We calculated the volume per atom and density of 12 crystals of three elements with rVV10 in the unnamed code. The table reports the results. The mean atomic mass is not a result of the calculations. It follows directly from the formula.

```json
[
  {"crystal": "H3C4S (P2_1/c)", "volume per atom (Å³)": 11.42, "density (g/cm³)": 1.5, "mean atomic mass (u)": 10},
  {"crystal": "H8SeC9 (P2_1/c)", "volume per atom (Å³)": 10.24, "density (g/cm³)": 1.8, "mean atomic mass (u)": 11},
  {"crystal": "ZrSiS4 (P2/m)", "volume per atom (Å³)": 20.97, "density (g/cm³)": 3.3, "mean atomic mass (u)": 41},
  {"crystal": "Ga8Se5S3 (P3m1)", "volume per atom (Å³)": 24.45, "density (g/cm³)": 4.5, "mean atomic mass (u)": 66},
  {"crystal": "Sn4TeS7 (P3m1)", "volume per atom (Å³)": 25.00, "density (g/cm³)": 4.6, "mean atomic mass (u)": 69},
  {"crystal": "Mg3Sn5O8 (P4mm)", "volume per atom (Å³)": 17.32, "density (g/cm³)": 4.8, "mean atomic mass (u)": 50},
  {"crystal": "Ti4Te5S3 (Cm)", "volume per atom (Å³)": 25.26, "density (g/cm³)": 5.1, "mean atomic mass (u)": 77},
  {"crystal": "ZrSn3Se8 (P2/m)", "volume per atom (Å³)": 26.93, "density (g/cm³)": 5.5, "mean atomic mass (u)": 90},
  {"crystal": "ZrSnTe4 (P2/m)", "volume per atom (Å³)": 33.15, "density (g/cm³)": 6.0, "mean atomic mass (u)": 120},
  {"crystal": "AlNiCu (Imma)", "volume per atom (Å³)": 12.88, "density (g/cm³)": 6.4, "mean atomic mass (u)": 50},
  {"crystal": "Hf4Te5S3 (Cm)", "volume per atom (Å³)": 28.65, "density (g/cm³)": 7.0, "mean atomic mass (u)": 121},
  {"crystal": "TaWS4 (R3m)", "volume per atom (Å³)": 19.16, "density (g/cm³)": 7.1, "mean atomic mass (u)": 82}
]
```

Among these crystals, ZrSnTe4 reaches the largest volume per atom. The crystal with the smallest volume per atom is H8SeC9. Where the mean atomic mass is higher, the volume per atom is usually larger too. TaWS4 and Ga8Se5S3 form an exception. The mean atomic mass of TaWS4 (82 u) is higher than that of Ga8Se5S3 (66 u). Even so, the volume per atom of TaWS4 (19.16 Å³) is smaller than that of Ga8Se5S3 (24.45 Å³).